For 8 crystals that contain silver, the table reports the density of states near the Fermi level and Fermi velocity, computed at the revTPSS level in VASP. Structural relaxation was carried out separately, with PBEsol, before the properties were computed.

| crystal | structure | DOS within 0.2 eV of the Fermi level (states/eV per atom) | mean Fermi velocity (×10⁵ m/s) |
|---|---|---|---|
| Ag3Sb | Cu3Au type | 0.285 | 10.65 |
| AgAu2Sn | F-43m | 0.261 | 9.67 |
| AgMo | Cmmm | 0.670 | 5.67 |
| ScAg2 | I4/mmm | 0.394 | 5.26 |
| CoAg | P3m1 | 0.539 | 4.94 |
| AlCoAg2 | P3m1 | 0.542 | 4.45 |
| CoAg3 | Imm2 | 0.622 | 3.81 |
| AlAgPtRu | F-43m | 0.907 | 3.48 |

- Values of the density of states near the Fermi level lie between 0.261 states/eV per atom, for AgAu2Sn, and 0.907 states/eV per atom, for AlAgPtRu.
- A higher Fermi velocity goes, for most of the crystals, with a lower density of states near the Fermi level.
- One case that departs from this is AgMo, whose Fermi velocity of 5.67 ×10⁵ m/s exceeds the 4.94 ×10⁵ m/s of CoAg, while its density of states near the Fermi level of 0.670 states/eV per atom is higher than the 0.539 states/eV per atom of CoAg.